The table lists the density and maximum zone-centre phonon frequency without LO shift of 8 crystals that contain silicon, calculated with PET-OMAD-S in UPET. Values of mean atomic mass follow from each formula and are not outputs of the calculations.

| crystal | structure | density (g/cm³) | mean atomic mass (u) | max. phonon at Γ, no LO shift (cm⁻¹) |
|---|---|---|---|---|
| TiTaSiGe | Pmmm | 8.8 | 82 | 372 |
| WSiC2 | P6_3mc | 8.5 | 59 | 776 |
| ZrTaSi2 | Amm2 | 8.3 | 82 | 377 |
| TiNbSi2Ge2 | F222 | 6.4 | 57 | 368 |
| ZrSi2Ge2C | P3m1 | 5.2 | 51 | 724 |
| SiSnC | P3m1 | 4.9 | 53 | 823 |
| Zr3Si3N8 | R3 | 4.8 | 34 | 878 |
| Si2GeSb4 | P2_1/m | 4.7 | 88 | 342 |

Crystals with a higher maximum zone-centre phonon frequency without LO shift mostly have a lower mean atomic mass, though not without exception. Compare ZrTaSi2 and TiNbSi2Ge2: the maximum zone-centre phonon frequency without LO shift is 377 cm⁻¹ for ZrTaSi2 and 368 cm⁻¹ for TiNbSi2Ge2, yet the mean atomic mass of ZrTaSi2, 82 u, is higher than that of TiNbSi2Ge2, 57 u. The mean atomic mass of TiTaSiGe is 82 u and that of TiNbSi2Ge2 is 57 u, although their maximum zone-centre phonon frequency without LO shift is nearly the same: 372 cm⁻¹ against 368 cm⁻¹.